## Crystals of space group P3m1 compared by densities of states near the Fermi level

The table lists the densities of states near the Fermi level of 20 crystals of space group P3m1, calculated with r2SCAN+rVV10 in VASP. Structure relaxation was done separately, with rev-vdW-DF2. Unlike the other columns, the mean atomic mass follows directly from the formula.

| crystal | DOS within 0.2 eV of the Fermi level (states/eV per atom) | mean atomic mass (u) |
|---|---|---|
| PtGeSb2Te5 | 0.64 | 127.7 |
| ReWTe2Se2 | 0.59 | 130.5 |
| CdSiGe2Te5 | 0.55 | 102.6 |
| HgGe2SnTe5 | 0.52 | 122.5 |
| HgBiS2 | 0.41 | 118.4 |
| WSnTe3Se | 0.36 | 127.4 |
| NbSi3Ge2C2 | 0.34 | 43.3 |
| GePbSeC | 0.34 | 92.7 |
| CdPbSbCl | 0.31 | 119.2 |
| AlBAs2 | 0.29 | 46.9 |
| ZrWSeS3 | 0.27 | 75.0 |
| TiWSeS3 | 0.26 | 67.8 |
| Si2Ge2SnC | 0.25 | 55.4 |
| HfWSeS3 | 0.24 | 89.6 |
| Si4GeC3 | 0.19 | 27.6 |
| Ti2PtSe4S2 | 0.19 | 74.5 |
| SiGe2C3 | 0.19 | 34.9 |
| SnGeSiC | 0.17 | 57.9 |
| Al2InBN4 | 0.12 | 29.5 |
| VMoTe2Se2 | 0.11 | 93.3 |

The highest density of states near the Fermi level belongs to PtGeSb2Te5, the lowest to VMoTe2Se2. The density of states near the Fermi level tends to be higher where the mean atomic mass is higher. Compare VMoTe2Se2 and NbSi3Ge2C2: the mean atomic mass is 93.3 u against 43.3 u, the density of states near the Fermi level 0.11 states/eV per atom against 0.34 states/eV per atom, so VMoTe2Se2 combines a higher mean atomic mass with a density of states near the Fermi level that is lower. The 6 crystals that contain tellurium have a mean density of states near the Fermi level of 0.46 states/eV per atom, the others one of 0.26 states/eV per atom. Series with one element replaced down its group: TiWSeS3 0.26 states/eV per atom, ZrWSeS3 0.27 states/eV per atom, HfWSeS3 0.24 states/eV per atom. The density of states near the Fermi level does not change monotonically. PtGeSb2Te5 (127.7 u) and WSnTe3Se (127.4 u) nearly match in mean atomic mass. In density of states near the Fermi level they differ clearly, 0.64 states/eV per atom against 0.36 states/eV per atom.